The following 11 crystals of three elements were calculated with DD-RSH-CAM in the unnamed code. The table gives their minimum direct gaps. The crystal structures were relaxed with r2SCAN before these calculations. The mean atomic mass is not a calculated result but follows directly from the formula.

```
crystal,structure,minimum direct gap (eV),mean atomic mass (u)
MgGeO3,Cmcm,6.504,29
Ti3SnO8,Immm,4.344,33
SrCa2O3,Immm,5.561,36
HfTi3O8,Immm,4.666,38
SrZn2O3,Immm,5.129,44
NbGaCl6,R-3,2.543,47
ZnGeP2,I-42d,2.005,50
MgHfO3,R-3,8.423,50
KTaO3,cubic perovskite,5.332,54
SrHfO3,R-3,7.823,63
NbGaBr6,R-3,1.500,80
```

At 8.423 eV, the minimum direct gap of MgHfO3 is the largest in the set. The minimum direct gap of NbGaBr6, 1.500 eV, is the smallest. In this set, the minimum direct gap does not follow the mean atomic mass in any clear way. A mean minimum direct gap of 5.973 eV is found for the 8 crystals that contain oxygen. The other crystals average 2.016 eV.